We ran PBEsol calculations in the unnamed code on 12 crystals that contain sulfur, and what you see in the table are the resulting Poisson's ratio and bulk modulus.

```
crystal             Poisson's ratio  bulk modulus (GPa)
HgS (zinc blende)             0.381                60.3
CdHg2SeS2 (Cmc2_1)            0.377                56.9
MgZnGeS4 (Imma)               0.356                74.7
GaInS3 (R-3)                  0.351                86.3
GaTlCu2S4 (I-42m)             0.334                76.0
Hf2Ni3S2 (R-3m)               0.334               157.3
Cu2GeSe2S (Cmc2_1)            0.319                74.0
Zn2SeS (P-4m2)                0.308                71.5
YS (rock salt)                0.302               103.9
Ga4Cu2P2SeS3 (C2)             0.293                83.3
Pb7Te2S5 (C2/m)               0.267                53.2
W2SO5 (P4mm)                  0.193                49.4
```

Among these crystals, Hf2Ni3S2 has the highest bulk modulus, 157.3 GPa, while W2SO5 has the lowest, 49.4 GPa. For bulk modulus and Poisson's ratio, there's no clear pattern across the table.